### Maximum zone-centre phonon frequency without LO shift, minimum optical phonon frequency and formation energy for a set of crystals of four elements

Table 1 lists the maximum zone-centre phonon frequency without LO shift, minimum optical phonon frequency and formation energy of 10 crystals of four elements, calculated at the PET-MAD-S 1.6 level with UPET.

```
crystal	structure	max. phonon at Γ, no LO shift (cm⁻¹)	min. optical phonon at Γ (cm⁻¹)	formation energy (eV/atom)
KAgB2H8	P3m1	2530	-556.12	-0.07
Ga2B3As2N3	Cm	1005	-262.44	-0.21
WSnTe2S2	Imm2	401	38.84	-0.38
AlGa3SbAs3	Pmm2	369	61.71	-0.42
LiCdPtSn	F-43m	305	112.60	-0.52
Al5In2As5P2	R3m	443	33.01	-0.55
Al5Ga2As5P2	R3m	448	39.64	-0.59
TiNbGeC	R3m	628	113.62	-0.72
LuCuPF	R3m	344	115.58	-1.89
CaLiAlF6	P312	577	134.26	-3.88
```

Crystals with a higher formation energy tend to have a lower minimum optical phonon frequency. Exceptions do occur. AlGa3SbAs3 has a higher formation energy than Al5In2As5P2 (-0.42 eV/atom against -0.55 eV/atom), yet its minimum optical phonon frequency is higher (61.71 cm⁻¹ against 33.01 cm⁻¹). In LiCdPtSn and Al5Ga2As5P2 we find one more exception: LiCdPtSn has the higher formation energy (-0.52 eV/atom vs. -0.59 eV/atom), while its minimum optical phonon frequency is higher (112.60 cm⁻¹ vs. 39.64 cm⁻¹).

In the phonon frequencies listed in the table, negative values denote imaginary frequencies, which indicate that the structure is not stable in this form.